The table below collects the maximum atomic spin moment and volume per atom for 10 crystals of four elements, computed with PBE in VASP. Keep in mind that the mean atomic mass is not an output of the calculations, because the formula fixes it.

```
crystal              max. spin moment of an atom (μB)  volume per atom (Å³)  mean atomic mass (u)
Mg3Al9CoSi5 (P-62m)                               0.0                  16.6                    29
MnZnSn2O6 (R3)                                    4.4                  12.2                    45
Rb2NaFeSi2 (Ibam)                                 0.0                  35.2                    51
VFe21WC6 (F-43m)                                  2.5                   9.9                    51
YAl4Ga4Ni4 (I4/mmm)                               0.0                  14.5                    55
HfFe2PbO6 (R32)                                   3.0                  11.4                    59
Lu2FeB2C2 (Ibam)                                  1.3                  13.3                    64
LaCr2Al8Tl2 (Cmcm)                                2.3                  18.8                    67
NbV4GaSn2 (I4/mcm)                                0.0                  16.4                    75
Fe5W3Mo2P6 (Cm)                                   1.8                  13.0                    76
```

Broadly, crystals with a larger volume per atom have a smaller maximum atomic spin moment, though not every pair follows this. Take LaCr2Al8Tl2 and YAl4Ga4Ni4, though. The volume per atom of LaCr2Al8Tl2 is larger, 18.8 Å³ to 14.5 Å³, but its maximum atomic spin moment, at 2.3 μB, is larger than the 0.0 μB of YAl4Ga4Ni4.